# Films that contain nitrogen: density of states near the Fermi level, work function and surface energy

All values in the table were calculated with r2SCAN using VASP. They cover the density of states near the Fermi level, work function and surface energy of 15 films that contain nitrogen.

| crystal | crystal structure | film | DOS within 0.2 eV of the Fermi level (states/eV per atom) | work function (eV) | surface energy (J/m²) |
|---|---|---|---|---|---|
| Ta2N(11-20) | P-31m | 5.3 Å | 0.87 | 3.916 | 3.30 |
| Hf4CN(010) | Cmmm | 7.5 Å | 0.72 | 3.490 | 2.35 |
| Ti3MoN2(100) | Imm2 | 6.2 Å | 0.71 | 3.651 | 1.98 |
| HfMoN2(11-20) | P-6m2 | 4.4 Å | 0.69 | 3.899 | 2.51 |
| VWN2(100) | Imm2 | 5.6 Å | 0.66 | 4.585 | 2.85 |
| ZrHf3N4(010) | C2/m | 4.8 Å | 0.65 | 3.547 | 3.02 |
| BaN2(010) | C2/c | 4.4 Å | 0.56 | 1.530 | 0.73 |
| Hf4CN3(010) | C2/m | 4.8 Å | 0.53 | 3.495 | 3.40 |
| ZrN(001) | rock salt | 4.6 Å | 0.49 | 2.547 | 1.59 |
| Hf2CN(11-20) | R-3m | 4.8 Å | 0.47 | 3.399 | 3.65 |
| ZrTiN2(11-20) | P-6m2 | 7.6 Å | 0.45 | 3.662 | 2.57 |
| TiNbN2(001) | I4_1/amd | 8.6 Å | 0.43 | 2.792 | 1.41 |
| HfTiN2(110) | P4/mmm | 6.6 Å | 0.42 | 2.318 | 1.58 |
| Y4TaN5(110) | I4 | 10.5 Å | 0.39 | 2.577 | 1.88 |
| Ta3CN2(010) | Amm2 | 13.5 Å | 0.34 | 4.596 | 3.61 |

Where the surface energy is higher, the work function is usually larger too. The trend does not hold for Hf2CN(11-20) compared with HfMoN2(11-20). With a surface energy of 3.65 J/m² against 2.51 J/m², Hf2CN(11-20) still has the smaller work function, 3.399 eV against 3.899 eV. Ta3CN2(010) has the largest work function in the table (4.596 eV), and BaN2(010) has the smallest work function (1.530 eV).